Results for crystals that contain cadmium: volume per atom, formation energy and band gap

This table gives calculated values, not measured ones: the volume per atom, formation energy and band gap of 11 crystals that contain cadmium, obtained with r2SCAN in VASP 6.6.1.

| crystal | structure | volume per atom (Å³) | formation energy (eV/atom) | band gap (eV) |
|---|---|---|---|---|
| MgCdO2 | Pm | 14.025 | -1.9961 | 1.08 |
| TiCd | P4/nmm | 18.820 | -0.0778 | 0.00 |
| Cd7Pb | P4/mmm | 23.186 | 0.0480 | 0.00 |
| GaCd2AgS4 | I-42m | 23.484 | -0.7172 | 1.43 |
| AlCd2CuSe4 | I-4 | 24.992 | -0.7533 | 0.88 |
| BeCdSn2As4 | I-42m | 25.052 | -0.2183 | 0.29 |
| CdHg4Te3Se2 | C2/m | 26.772 | -0.1532 | 0.00 |
| Cd4TeSe2S | P-42m | 29.489 | -0.6959 | 0.95 |
| Cd3HgTe3S | Pm | 32.822 | -0.4710 | 0.24 |
| Cd3HgPb2Te4Se2 | Cm | 33.411 | -0.4783 | 1.14 |
| Cd2BiCl | R3m | 34.876 | -0.3213 | 0.00 |

Where the band gap is larger, the formation energy is mostly lower. Counter to this tendency, the formation energy of Cd3HgPb2Te4Se2 (-0.4783 eV/atom) is higher than that of AlCd2CuSe4 (-0.7533 eV/atom), even though the band gap of Cd3HgPb2Te4Se2 is larger (1.14 eV vs 0.88 eV).